The table below lists Young's modulus, volume per atom, elastic constant C11 and bulk modulus for 8 crystals of two elements, all calculated with PBEsol in VASP.

```
crystal,Young's modulus (GPa),volume per atom (Å³),C11 (GPa),bulk modulus (GPa)
CoRh (NiAs type),299.9,12.26,427.8,227.9
NbSi2 (P6_222),352.7,14.37,372.1,188.1
BePd2 (I4/mmm),202.5,12.14,339.7,194.0
TaGa3 (I4/mmm),216.5,15.40,247.9,142.2
ZrHf5 (P-6m2),136.3,21.43,182.2,111.2
Sn3N4 (I-43d),101.0,14.62,96.8,75.9
LiIn3 (Cu3Au type),35.9,22.46,60.3,40.8
KI (CsCl type),18.7,37.88,35.3,14.7
```

- In most cases a higher elastic constant C11 goes along with a higher bulk modulus.
- Compare NbSi2 with BePd2: NbSi2 has the higher elastic constant C11, 372.1 GPa against 339.7 GPa, and still its bulk modulus is lower, 188.1 GPa against 194.0 GPa.
- The bulk modulus is highest for CoRh, at 227.9 GPa, and lowest for KI, at 14.7 GPa.